**The work function and density of states near the Fermi level of films that contain silicon, as calculated**

Listed below are 10 films that contain silicon with their work function and density of states near the Fermi level. All values were calculated with RPBE in GPAW. Before these calculations, the structures were relaxed with PBEsol.

| crystal | crystal structure | film | work function (eV) | DOS within 0.2 eV of the Fermi level (states/eV per atom) |
|---|---|---|---|---|
| CoSi2(111) | fluorite | 15.3 Å | 5.0 | 0.466 |
| PdPtSi2(010) | Pmn2_1 | 16.7 Å | 4.8 | 0.368 |
| RuSi(110) | CsCl type | 8.2 Å | 4.8 | 0.434 |
| ZrCuSiAs(100) | P4/nmm | 3.6 Å | 4.5 | 0.655 |
| WMoSi4(100) | C2/m | 7.8 Å | 4.4 | 0.531 |
| HfCo2Si2(100) | I4/mmm | 5.5 Å | 4.4 | 1.036 |
| W2MoSi5As(100) | – | 12 Å, As at the surface | 4.3 | 0.415 |
| VSi2(0001) | P6_222 | 8.4 Å | 4.0 | 0.966 |
| TiVSi2(100) | Immm | 3.4 Å | 3.5 | 0.945 |
| MgSi(010) | P-1 | 5.8 Å | 3.2 | 0.292 |

In this table, the density of states near the Fermi level does not follow the work function in any clear way. The work function ranges from 3.2 eV for MgSi(010) to 5.0 eV for CoSi2(111).